The table lists the bulk modulus and elastic constant C11 of 14 crystals of space group P3m1, calculated with SevenNet-0 in SevenNet.

```
crystal     bulk modulus (GPa)  C11 (GPa)
MgZn4CdO6                118.0     173.64
Ta2NbVC2                 197.6     305.18
Mg2TeS                    41.6      67.28
In2BAs3                   56.3      75.29
Al2NiCuPt                139.8     194.23
Si3GeSn2                  52.2      71.88
Zn2CuO3                  126.9     170.74
RbTlSnF6                  22.2      36.98
Ti2Cu3Ag                 106.2     129.77
Ga3SbAs2                  46.8      75.85
NiAg2Pt                  144.0     237.08
Mg4HfGeO8                 99.0     128.57
MnFeCo4Ni2               208.0     271.99
MnFe2Pt                  148.1     235.25
```

The bulk modulus ranges from 22.2 GPa for RbTlSnF6 to 208.0 GPa for MnFeCo4Ni2. In most pairs of crystals, the one with the higher elastic constant C11 also has the higher bulk modulus. MgZn4CdO6 breaks the pattern relative to Zn2CuO3. Its elastic constant C11 is higher (173.64 GPa against 170.74 GPa), and still its bulk modulus is lower (118.0 GPa against 126.9 GPa). Crystals that contain nickel (3 of them) reach a mean bulk modulus of 163.9 GPa, against 92.3 GPa for the rest.